### Table of volume per atom and band gap for crystals that contain sodium

Each row is one of 14 crystals that contain sodium. The columns hold the volume per atom and band gap. We calculated them in VASP 6.6.1 with rSCAN.

| crystal | volume per atom (Å³) | band gap (eV) |
|---|---|---|
| NaCdO2 (P4/mmm) | 12.1 | 0.000 |
| NaLaHf2O6 (Fm-3m) | 13.5 | 3.301 |
| NaMgAs (P4/nmm) | 22.7 | 1.648 |
| Ba2NaBrO6 (Fm-3m) | 13.6 | 1.422 |
| NaFeAs (P4/nmm) | 17.1 | 0.000 |
| NaLaZr2O6 (Fm-3m) | 13.9 | 3.099 |
| Cs2NaYBr6 (Fm-3m) | 36.2 | 4.702 |
| NaTaN2 (R-3m) | 11.8 | 1.597 |
| NaSbTe2 (R-3m) | 31.8 | 0.945 |
| NaSr2AsI2 (P-6m2) | 35.9 | 1.272 |
| Ba2NaClO6 (Fm-3m) | 12.9 | 1.428 |
| Na2NbVO6 (Fm-3m) | 11.4 | 0.829 |
| Na2Se (antifluorite) | 26.0 | 2.608 |
| NaTlCl3 (Fm-3m) | 33.7 | 1.092 |

Sort the crystals by the volume per atom, and the band gap shows no clear pattern. Here is a pair with almost the same volume per atom: Cs2NaYBr6 at 36.2 Å³, NaSr2AsI2 at 35.9 Å³. The band gap tells them apart. It is 4.702 eV for Cs2NaYBr6 and 1.272 eV for NaSr2AsI2. Of all crystals here, Cs2NaYBr6 has the largest volume per atom: 36.2 Å³. Na2NbVO6 has the smallest volume per atom: 11.4 Å³. The mean volume per atom is 12.9 Å³ for the 6 crystals that contain oxygen. It is 26.9 Å³ for all the others.